**Surface energy, work function and mean nearest-neighbour distance calculated for films with (010) faces**

We calculated the surface energy, work function and mean nearest-neighbour distance of 7 films with (010) faces with PBE, using VASP, and collect the results in the table below.

\begin{tabular}{lrrrrr}
\hline
crystal & crystal structure & film & surface energy (J/m²) & work function (eV) & mean nearest-neighbour distance (Å) \\
\hline
PdPtGe2(010) & Pmc2\_1 & 12.5 Å & 1.50 & 4.725 & 2.49 \\
NiPtGe2(010) & Pmc2\_1 & 12.1 Å & 1.54 & 4.701 & 2.42 \\
Ta3CN2(010) & Ama2 & 13.6 Å & 3.35 & 4.625 & 2.07 \\
NbW(010) & Cmme & 4.6 Å & 2.67 & 4.509 & 2.68 \\
ZrTiC2(010) & Pmmn & 9.1 Å & 1.51 & 4.142 & 2.20 \\
HfTiGe2(010) & Amm2 & 7.7 Å & 1.58 & 3.855 & 2.69 \\
In2Cu(010) & C2/m & 3.5 Å & 0.51 & 3.843 & 2.62 \\
\hline
\end{tabular}

Among the crystals considered, Ta3CN2(010) has the highest surface energy (3.35 J/m²), whereas In2Cu(010) has the lowest surface energy (0.51 J/m²). Across the crystals listed, the surface energy gives no reliable indication of the work function.